**Results for crystals that contain vanadium: maximum atomic spin moment, volume per atom and formation energy**

Using PBE+U in VASP, we obtain the maximum atomic spin moment, volume per atom and formation energy of 16 crystals that contain vanadium. The table below lists the results. The mean atomic mass in the table is not a result of the calculations but follows from the formula.

\begin{tabular}{lrrrrr}
\hline
crystal & structure & max. spin moment of an atom (μB) & volume per atom (Å³) & mean atomic mass (u) & formation energy (eV/atom) \\
\hline
Rb2KVF7 & P4/mbm & 0.98 & 18.44 & 35.81 & -3.113 \\
Sr2VCu2F12 & P-1 & 0.99 & 15.02 & 34.19 & -3.039 \\
VZnF5 & C2/c & 1.90 & 13.28 & 30.19 & -2.929 \\
Sr3V3B2O12 & P-62m & 1.05 & 12.31 & 31.46 & -2.894 \\
V3AgO2F6 & P2\_1/c & 1.95 & 12.70 & 33.89 & -2.668 \\
Na2VO2F & P-3m1 & 1.87 & 11.47 & 24.65 & -2.534 \\
VAlNiO4 & Imma & 1.87 & 10.42 & 28.66 & -2.461 \\
Na3V3B2O12 & P31m & 0.00 & 14.37 & 21.77 & -2.402 \\
Na3LiV4O12 & C2 & 0.00 & 14.50 & 23.58 & -2.390 \\
BaNa2V2O7 & Cmcm & 0.00 & 12.40 & 33.10 & -2.382 \\
KLi6VO6 & R-3m & 0.00 & 9.70 & 16.26 & -2.210 \\
BaV2Fe2O9 & Cmc2\_1 & 4.19 & 15.12 & 35.35 & -2.207 \\
VZnInO4 & P222\_1 & 1.89 & 12.22 & 42.16 & -2.116 \\
RbVMn4O7 & Cmc2\_1 & 4.51 & 13.33 & 36.01 & -2.020 \\
K5VO5 & C2/c & 0.00 & 18.43 & 29.68 & -1.922 \\
VFe6AgO12 & P-1 & 4.28 & 10.59 & 34.29 & -1.566 \\
\hline
\end{tabular}

In this table, the volume per atom does not follow the formation energy in any clear way. The formation energy hardly separates KLi6VO6 (-2.210 eV/atom) from BaV2Fe2O9 (-2.207 eV/atom), yet their volume per atom does: 9.70 Å³ against 15.12 Å³. The formation energy is highest for VFe6AgO12, at -1.566 eV/atom, and lowest for Rb2KVF7, at -3.113 eV/atom. Of the crystals in the table, 13 contain oxygen. Their mean formation energy is -2.290 eV/atom, that of the others -3.027 eV/atom.

Calculations of this kind do not show whether all of these crystals can be made, and some of them exist only on paper.